**Comparing maximum shift of a host atom, defect formation energy and outward shift of the neighbours across sulfur vacancies in crystals that contain sulfur**

The table gives calculated maximum shift of a host atom, defect formation energy and outward shift of the neighbours for 8 sulfur vacancies in crystals that contain sulfur. The calculations were done in GPAW at the PBE+D3(BJ) level.

```
crystal    crystal structure                                      defect  max. shift of a host atom (Å)  defect formation energy (eV)  mean outward shift of neighbours (Å)
Nb2TeSeS2               P3m1   S vacancy (site 1 of 2), cell of 23 atoms                          0.478                          3.11                                   0.2
WMoSe2S2               P-6m2                 S vacancy, cell of 23 atoms                          0.044                          3.75                                   0.0
Nb2SeS3                 P3m1   S vacancy (site 2 of 3), cell of 23 atoms                          0.316                          2.92                                   0.2
TaWSe2S2               P-6m2                 S vacancy, cell of 23 atoms                          0.036                          4.02                                   0.0
NbW2MoS8                P3m1   S vacancy (site 8 of 8), cell of 35 atoms                          0.093                          3.39                                   0.0
WMo3Se5S3               P3m1   S vacancy (site 3 of 3), cell of 35 atoms                          0.091                          3.47                                   0.0
BiSbS3                    Cm  S vacancy (next to 2 Sb), cell of 29 atoms                          0.145                          1.61                                  -0.1
Mo2Se3S                 P3m1                 S vacancy, cell of 23 atoms                          0.042                          3.61                                   0.0
```

Looking at the defect formation energy, the two ends are the S vacancy in TaWSe2S2 (4.02 eV) and the S vacancy in BiSbS3 (1.61 eV). In general, the defect formation energy goes down as the maximum shift of a host atom goes up, although not in every case. This does not hold for the S vacancy in Nb2TeSeS2 and the S vacancy in BiSbS3, though: the maximum shift of a host atom of the S vacancy in Nb2TeSeS2 is larger (0.478 Å compared with 0.145 Å), yet its defect formation energy is higher than that of the S vacancy in BiSbS3 (3.11 eV compared with 1.61 eV). We split the table into the 4 crystals that contain tungsten and the others. The mean defect formation energy is 3.66 eV for the first group and 2.81 eV for the second.

For these neutral defects, the energies assume that atoms are exchanged with the pure elements.